Each row of the table is one of 11 crystals that contain aluminium, and the columns give the estimated Vickers hardness, minimum optical phonon frequency, bulk modulus and mean nearest-neighbour distance. All values come from calculations with PBEsol, run in VASP 6.6.1.

```
crystal      structure  estimated Vickers hardness (GPa)  min. optical phonon at Γ (cm⁻¹)  bulk modulus (GPa)  mean nearest-neighbour distance (Å)
Al2PN             P3m1                               8.4                            145.3                 117                                 2.03
Al2PN           Pmc2_1                               9.6                            130.2                 128                                 2.03
GaAlP2           I-42d                               7.4                            109.0                  86                                 2.36
Al2BSbP2          P3m1                               8.0                             78.7                  89                                 2.22
Al2InAsP2           Cm                               5.9                             77.3                  75                                 2.41
Al5As4P          I-4m2                               6.1                             71.7                  75                                 2.44
Al4As3P           Amm2                               6.2                             70.8                  76                                 2.42
Al3GaSb2As2       Pmm2                               5.1                             51.7                  61                                 2.53
Al2GaSb2P         P3m1                               5.0                             41.9                  61                                 2.51
Al3InSb2As2       Amm2                               4.5                             35.3                  58                                 2.56
AlIn5As3N3        P3m1                               4.8                             26.4                  82                                 2.29
```

In most cases, a crystal whose bulk modulus is higher has a mean nearest-neighbour distance that is smaller, although there are exceptions. Compare GaAlP2 with AlIn5As3N3. Although GaAlP2 has the higher bulk modulus (86 GPa, against 82 GPa for AlIn5As3N3), its mean nearest-neighbour distance of 2.36 Å is larger than the 2.29 Å of AlIn5As3N3. Among the crystals, 3 contain nitrogen. Their mean bulk modulus is 109 GPa, compared with 73 GPa for the others. Of all crystals in the table, Al2PN (Pmc2_1) has the highest bulk modulus (128 GPa) and Al3InSb2As2 the lowest (58 GPa).